## Crystals of space group I4mm: formation energy, density and lattice parameter a

The following table gives the formation energy, density and lattice parameter a for 10 crystals of space group I4mm. The values are results of rev-vdW-DF2 calculations run in CP2K 2026.2.

\begin{tabular}{lrrr}
\hline
crystal & formation energy (eV/atom) & density (g/cm³) & a (Å) \\
\hline
WSiGe & -0.01 & 10.77 & 3.2908 \\
LaRhSi3 & -0.78 & 5.92 & 4.3059 \\
LaGa3Rh & -0.70 & 7.44 & 4.3831 \\
LaRhGe3 & -0.72 & 7.41 & 4.4962 \\
Sc2Hf2Cu3Ag & -0.19 & 8.77 & 4.5905 \\
Sc2Hf2CuAg3 & -0.14 & 9.09 & 4.6706 \\
Hg2IF & -0.74 & 7.51 & 4.7075 \\
Hg2ICl & -0.53 & 7.18 & 4.7674 \\
Hg2IBr & -0.50 & 7.47 & 4.8117 \\
LaRhSn3 & -0.53 & 7.58 & 4.8655 \\
\hline
\end{tabular}

Among the entries, WSiGe has the highest formation energy, at -0.01 eV/atom, and LaRhSi3 has the lowest formation energy, at -0.78 eV/atom. In general, the formation energy is higher where the density is higher. The trend does not hold for all pairs. The density of Hg2IF is higher than that of Hg2ICl (7.51 g/cm³ against 7.18 g/cm³), but its formation energy is lower (-0.74 eV/atom against -0.53 eV/atom). Along the series LaRhSi3 -0.78 eV/atom, LaRhGe3 -0.72 eV/atom, LaRhSn3 -0.53 eV/atom, in which a single element is replaced by the next one down its group, the formation energy rises at each step. Separating out the 4 crystals that contain lanthanum gives a mean formation energy of -0.68 eV/atom for this subset and -0.35 eV/atom for the others.